For 13 crystals that contain tungsten, the table gives the elastic constant C33 and Young's modulus that UPET yields at the PET-OMat-S+D3(BJ) level. We derive the mean atomic mass from the formula, not from the calculations.

| crystal | C33 (GPa) | Young's modulus (GPa) | mean atomic mass (u) |
|---|---|---|---|
| V2WMoO10 (P-4) | 34 | 67.3 | 38.7 |
| WSe2 (P6_3/mmc) | 59 | 90.8 | 113.9 |
| WS2 (P6_3/mmc) | 60 | 97.2 | 82.7 |
| WMo3Se2S6 (P-6m2) | 62 | 93.2 | 68.5 |
| WSeS (P-3m1) | 63 | 95.0 | 98.3 |
| W2Mo2Te3Se5 (P3m1) | 67 | 84.2 | 111.4 |
| WMoTe2Se2 (P-6m2) | 69 | 86.3 | 115.5 |
| WMoTe4 (P-6m2) | 70 | 84.5 | 131.7 |
| WMoTe2S2 (P-6m2) | 77 | 95.9 | 99.9 |
| WMoO4 (P-6m2) | 112 | 161.6 | 57.3 |
| Li2ZrWO6 (R3) | 234 | 191.8 | 38.5 |
| Li2WSnO6 (R3) | 250 | 208.6 | 41.2 |
| Li2TiWO6 (R3) | 258 | 198.1 | 34.2 |

A higher Young's modulus tends to go with a higher elastic constant C33 in this set. An exception is WS2, whose Young's modulus of 97.2 GPa is higher than that of WMoTe4 (84.5 GPa), while its elastic constant C33, 60 GPa, is lower than that of WMoTe4, 70 GPa. Another exception involves WSe2 and W2Mo2Te3Se5. Although the Young's modulus of WSe2 is higher (90.8 GPa against 84.2 GPa), the elastic constant C33 of WSe2 is lower than that of W2Mo2Te3Se5 (59 GPa against 67 GPa). For the 3 crystals that contain lithium, the mean elastic constant C33 is 247 GPa, while the remaining crystals average 67 GPa.